Using VASP 6.6.1 at the PBEsol level, we obtained the density and volume per atom of 7 crystals that contain selenium, as listed below.

| crystal | structure | density (g/cm³) | volume per atom (Å³) |
|---|---|---|---|
| SrPd3Se4 | P-43m | 7.0 | 21.41 |
| WSe2 | CdI2 type | 9.0 | 20.91 |
| MgSe | wurtzite | 3.3 | 26.15 |
| AgPbSeF | P4/nmm | 8.8 | 19.55 |
| PtTeSe3 | cubic perovskite | 8.0 | 23.24 |
| SrGe2Se3 | P6/mmm | 5.2 | 25.03 |
| PbSe2 | rutile | 6.7 | 30.37 |

WSe2 shows the highest density in the set, 9.0 g/cm³, and MgSe the lowest, 3.3 g/cm³. Across the table, density and volume per atom broadly move in opposite directions. For WSe2 and AgPbSeF, the trend does not hold: the density is 9.0 g/cm³ for WSe2 and 8.8 g/cm³ for AgPbSeF, whereas the volume per atom is 20.91 Å³ and 19.55 Å³, respectively, so the volume per atom of WSe2 is larger. Although WSe2 has the larger volume per atom, it is the denser of the two because its atoms are heavier on average (113.9 u against 103.3 u for AgPbSeF). Density is the mean atomic mass divided by the volume per atom, so the higher mean mass outweighs the larger volume.